### Elastic constant C13 and lattice parameter a of crystals of space group R-3

The elastic constant C13 and lattice parameter a tabulated here were calculated for 6 crystals of space group R-3. The calculations used rigid-ion Morse and were run in LAMMPS. The mean atomic mass listed here requires no calculation beyond averaging the atomic masses in the formula.

| crystal | C13 (GPa) | a (Å) | mean atomic mass (u) |
|---|---|---|---|
| Al2O3 | 108.2 | 4.79 | 20 |
| ZnSiO3 | 83.6 | 4.80 | 28 |
| ZnGeO3 | 88.7 | 4.94 | 37 |
| MgGeO3 | 90.0 | 4.96 | 29 |
| MgTiO3 | 81.6 | 5.10 | 24 |
| ZnSnO3 | 78.8 | 5.25 | 46 |

Taken as a whole, the table suggests that a smaller lattice parameter a usually accompanies a higher elastic constant C13. An exception is MgGeO3 compared with ZnSiO3: although the elastic constant C13 of MgGeO3 is higher (90.0 GPa against 83.6 GPa), its lattice parameter a is larger (4.96 Å against 4.80 Å). Splitting the table, the 3 entries that contain zinc average 83.7 GPa in elastic constant C13, compared with 93.3 GPa for the others.